Take 6 crystals of four elements. Their net spin moment per atom, density of states near the Fermi level and degree of spin polarisation near the Fermi level were worked out with WC in SIESTA, and that is what the table shows. The crystal structures were relaxed beforehand with PBE+D3(BJ), and these calculations start from those structures. The mean atomic mass column is different from the others, since it comes straight from the formula rather than from any calculation.

```
crystal           mean atomic mass (u)  net moment per atom (μB)  DOS within 0.2 eV of the Fermi level (states/eV per atom)  degree of spin polarisation (%)
ZrVSe2S2 (P-3m1)                 60.70                     0.183                                                      0.426                            63.54
VSnSe2S2 (P-3m1)                 65.29                     0.188                                                      0.574                            67.44
HfVSe2S2 (P-3m1)                 75.25                     0.185                                                      0.383                            68.67
VPtSe2S2 (P-3m1)                 78.01                     0.211                                                      0.488                            74.76
V2SbAsS6 (Cm)                    49.09                     0.400                                                      0.532                            99.54
V2AsPS6 (Cm)                     40.01                     0.400                                                      0.514                            99.84
```

Of all the crystals here, the degree of spin polarisation near the Fermi level is highest for V2AsPS6 (99.84 %) and lowest for ZrVSe2S2 (63.54 %). Looking across the table, a larger net spin moment per atom tends to come with a higher degree of spin polarisation near the Fermi level. An exception is VSnSe2S2: its net spin moment per atom is larger than that of HfVSe2S2 (0.188 μB against 0.185 μB), yet its degree of spin polarisation near the Fermi level is lower (67.44 % against 68.67 %).

Keep in mind that the calculations say nothing about whether each crystal can be made, and some of these exist only on paper.